### Densities of states near the Fermi level of crystals of four elements

For 10 crystals of four elements, the densities of states near the Fermi level were calculated with PBE in VASP. The results are listed in the table below. All calculations used structures previously relaxed with r2SCAN. The mean atomic mass is not a calculated result. It follows directly from the chemical formula.

| crystal | structure | DOS within 0.2 eV of the Fermi level (states/eV per atom) | mean atomic mass (u) |
|---|---|---|---|
| Al4Sb2PN | R3m | 0.127 | 49.55 |
| Ba2TiNbO6 | P4/mmm | 0.227 | 51.14 |
| Hf3TiAl2C2 | P3m1 | 0.323 | 82.67 |
| Pd2Ru3Si3Ge2 | Cmmm | 0.325 | 74.56 |
| CuAuPdSn | Pmm2 | 0.372 | 121.41 |
| Ga2In2Te3Se | Pmm2 | 0.419 | 103.86 |
| Ti4VCN4 | Immm | 0.476 | 31.04 |
| SrNbAl2O6 | I-42m | 0.482 | 33.05 |
| HfTi2NbSi4 | Pmmm | 0.581 | 59.93 |
| Ti2PtMoSi4 | Pm | 0.656 | 62.39 |

In this set of crystals, mean atomic mass and density of states near the Fermi level appear to be unrelated. Ti2PtMoSi4 has the highest density of states near the Fermi level in the table (0.656 states/eV per atom). The lowest density of states near the Fermi level is found for Al4Sb2PN (0.127 states/eV per atom).